# Crystals that contain zirconium: calculated densities of states near the Fermi level

For 11 crystals that contain zirconium, the table reports densities of states near the Fermi level as obtained from calculations with PBE. These calculations were carried out in VASP. The crystal structures were relaxed beforehand with PBEsol. The mean atomic mass is included for reference. It is obtained from the formula rather than computed.

| crystal | mean atomic mass (u) | DOS within 0.2 eV of the Fermi level (states/eV per atom) |
|---|---|---|
| ZrHf (WC type) | 134.86 | 0.89 |
| ZrGe (rock salt) | 81.93 | 0.25 |
| Zr2Hf3C4N (R3m) | 78.00 | 0.16 |
| ZrNi (Cmcm) | 74.96 | 0.71 |
| Zr2Si (I4/mcm) | 70.18 | 0.50 |
| Zr3CN (R3m) | 59.94 | 0.69 |
| Zr2Al3Ga3 (I-4m2) | 59.07 | 0.25 |
| La2ZrNiO6 (P4/mmm) | 52.37 | 0.18 |
| ZrTiN (P4/nmm) | 51.03 | 0.81 |
| ZrTi2CoSi4 (Pmm2) | 44.78 | 0.55 |
| ZrAl3 (I4/mmm) | 43.04 | 0.27 |

Within this table, the density of states near the Fermi level and the mean atomic mass show no evident correlation. At 0.89 states/eV per atom, the density of states near the Fermi level of ZrHf is the highest in the set. At 0.16 states/eV per atom, that of Zr2Hf3C4N is the lowest.